Crystals that contain aluminium: elastic constant C11, density and bulk modulus

Please find below the elastic constant C11, density and bulk modulus of 15 crystals that contain aluminium, which I calculated with MACE-MPA-0 in MACE 0.3.16. Whether each of these crystals can be made is not something these calculations reveal, and a number of them exist only on paper.

```
crystal,structure,C11 (GPa),density (g/cm³),bulk modulus (GPa)
GaAlN2,R-3m,456,5.69,221.71
Sc5AlN6,P-3m1,423,4.22,206.18
LuScAl2O6,P4/mmm,404,6.33,208.59
LuScAlInO6,R3,299,6.47,167.78
Ti6AlGaC2,P4/mmm,286,4.76,159.15
NbMnAlCo,F-43m,272,7.30,175.66
TiAlNi4,F-43m,231,6.95,162.94
NbAl5,R-3c,201,3.98,129.24
Al4Ni5Cu,P4/mmm,193,6.50,165.85
AlPd,CsCl type,171,7.72,149.93
LaAl7Au3,R-3c,162,7.39,109.03
YAl2,cubic Laves,150,3.88,70.57
Al3InSbAs3,R3m,99,4.29,61.79
AlIn2Sb3,P3m1,73,5.07,42.73
AlAuSe2,P3m1,51,6.21,47.40
```

In the table, GaAlN2 has the highest elastic constant C11 and AlAuSe2 the lowest elastic constant C11, with values of 456 GPa and 51 GPa respectively. Crystals with a higher bulk modulus tend, on the whole, to have a higher elastic constant C11 as well. For Al4Ni5Cu and Ti6AlGaC2 the tendency is reversed. The bulk modulus is 165.85 GPa for Al4Ni5Cu and 159.15 GPa for Ti6AlGaC2, while the elastic constant C11 is 193 GPa and 286 GPa, so that the elastic constant C11 of Al4Ni5Cu is lower despite its higher bulk modulus. Averaged over the 3 crystals that contain scandium, the elastic constant C11 is 375 GPa. For the remaining crystals it is 195 GPa.